Crystals of space group P-43m that contain selenium: band gaps

Below are the band gaps of 9 crystals of space group P-43m that contain selenium. They were calculated with GPAW, using LDA. Before these calculations, the structures had been relaxed with PBE. The mean atomic mass followed from the formula and was not part of the calculated results.

<table>
<tr><th>crystal</th><th>band gap (eV)</th><th>mean atomic mass (u)</th></tr>
<tr><td>CdNiAg3Se4</td><td>0.0</td><td>90.1</td></tr>
<tr><td>Cd4Te3Se</td><td>0.3</td><td>113.9</td></tr>
<tr><td>NaTiCu3Se4</td><td>1.2</td><td>64.2</td></tr>
<tr><td>Na3YZnSe4</td><td>1.2</td><td>59.9</td></tr>
<tr><td>TaCu3Se4</td><td>1.5</td><td>85.9</td></tr>
<tr><td>Na3YMgSe4</td><td>1.8</td><td>55.3</td></tr>
<tr><td>NaLi3TiSe4</td><td>2.1</td><td>45.3</td></tr>
<tr><td>Na3SrYSe4</td><td>2.1</td><td>62.4</td></tr>
<tr><td>Na3CaYSe4</td><td>2.2</td><td>57.1</td></tr>
</table>

At 2.2 eV, Na3CaYSe4 showed the largest band gap of the table. CdNiAg3Se4 showed the smallest band gap, at 0.0 eV. Band gap and mean atomic mass tended to move in opposite directions: where the band gap was larger, the mean atomic mass was mostly lower. Against this tendency, the mean atomic mass of TaCu3Se4 (85.9 u) was higher than that of Na3YZnSe4 (59.9 u), even though its band gap was larger (1.5 eV against 1.2 eV). Averaged over the 6 crystals that contain sodium, the band gap was 1.8 eV. For the remaining crystals the mean was 0.6 eV.